# Maximum gap near the Fermi level, change in volume per atom and distance to the site's neighbours of point defects in crystals that contain sulfur

Using CP2K with LDA, I obtained maximum gap near the Fermi level, change in volume per atom and distance to the site's neighbours for 14 point defects in crystals that contain sulfur. These are listed in the table.

| crystal | crystal structure | defect | max. gap near the Fermi level (eV) | change in volume (%) | mean distance to neighbours (Å) |
|---|---|---|---|---|---|
| Ga2SeS | R3m | 25% Cd | 0.29 | 2.170 | 2.4827 |
| Zn5Se2S3 | R3m | 20% Ga | 0.41 | 3.800 | 2.3917 |
| La4Se3S3 | Pmc2_1 | 8.33% Cl | 0.27 | -0.161 | 2.9955 |
| Mg2InCuS4 | I-42m | Cd-doped, cell of 32 atoms | 0.77 | 3.345 | 2.5129 |
| GaS | R-3m | Te-doped, cell of 52 atoms | 1.36 | 1.981 | 2.5844 |
| MgCdS2 | R-3m | In-doped, cell of 28 atoms | 0.95 | 0.583 | 2.6689 |
| SnSeS | P6_3mc | 12.5% Cl | 0.34 | -0.212 | 2.7504 |
| NaYS2 | R-3m | 14.3% Cd | 2.00 | -0.931 | 2.7779 |
| Sb2SeSI2 | Pmc2_1 | Te-doped, cell of 24 atoms | 0.98 | 1.868 | 2.8853 |
| Cd3SeS2 | Cmc2_1 | 16.7% Al | 0.87 | -0.939 | 2.3427 |
| Ge6Te5S | P1 | Ga-doped, cell of 24 atoms | 0.26 | -1.351 | 2.9471 |
| Sn2SeS3 | P3m1 | 8.33% I | 0.45 | 5.315 | 3.0000 |
| Cd4SeS3 | P3m1 | 25% Al | 0.84 | -2.566 | 2.4348 |
| MgPbSeS | P-6m2 | 12.5% Al, +1.6% biaxial strain in the (0001) plane | 0.35 | 0.247 | 2.6753 |

I see no clear relation between the maximum gap near the Fermi level and the distance to the site's neighbours in this table. The 9 crystals that contain selenium have a mean maximum gap near the Fermi level of 0.53 eV. The others have a mean of 1.07 eV. Of all the crystals, NaYS2 with 14.3% Cd has the largest maximum gap near the Fermi level, at 2.00 eV, and Ga-doped Ge6Te5S has the smallest, at 0.26 eV.